### Computed minimum direct gaps of crystals that contain germanium

This table holds calculated minimum direct gaps for 10 crystals that contain germanium. The calculations used HSEsol and were run in VASP. For the structures, I used the result of a relaxation with r2SCAN+rVV10 done before these runs. The mean atomic mass column is derived from the formulas, not from the calculations.

```json
[
  {"crystal": "GeSb2S4", "structure": "R3m", "mean atomic mass (u)": 63.48, "minimum direct gap (eV)": 0.3},
  {"crystal": "GeSb2Te4", "structure": "R3m", "mean atomic mass (u)": 118.08, "minimum direct gap (eV)": 0.4},
  {"crystal": "GeSeS", "structure": "Pm", "mean atomic mass (u)": 61.22, "minimum direct gap (eV)": 0.5},
  {"crystal": "GeBi2Te4", "structure": "R3m", "mean atomic mass (u)": 143.00, "minimum direct gap (eV)": 0.5},
  {"crystal": "ScGe2SbSe5", "structure": "P3m1", "mean atomic mass (u)": 78.54, "minimum direct gap (eV)": 0.9},
  {"crystal": "Ge2TeSe", "structure": "Pmn2_1", "mean atomic mass (u)": 87.96, "minimum direct gap (eV)": 1.0},
  {"crystal": "ScGe2SbS5", "structure": "P3m1", "mean atomic mass (u)": 52.48, "minimum direct gap (eV)": 1.1},
  {"crystal": "GeSiC2", "structure": "R3m", "mean atomic mass (u)": 31.18, "minimum direct gap (eV)": 2.0},
  {"crystal": "CdGeO2", "structure": "P4/nmm", "mean atomic mass (u)": 54.26, "minimum direct gap (eV)": 2.5},
  {"crystal": "GeO", "structure": "P4/nmm", "mean atomic mass (u)": 44.31, "minimum direct gap (eV)": 2.6}
]
```

In this set, GeO has the largest minimum direct gap and GeSb2S4 the smallest minimum direct gap, with values of 2.6 eV and 0.3 eV. The mean atomic mass and the minimum direct gap tend to move in opposite directions in this set. GeBi2Te4 does not follow this: its mean atomic mass is higher than that of GeSb2S4 (143.00 u against 63.48 u), yet its minimum direct gap is larger (0.5 eV against 0.3 eV).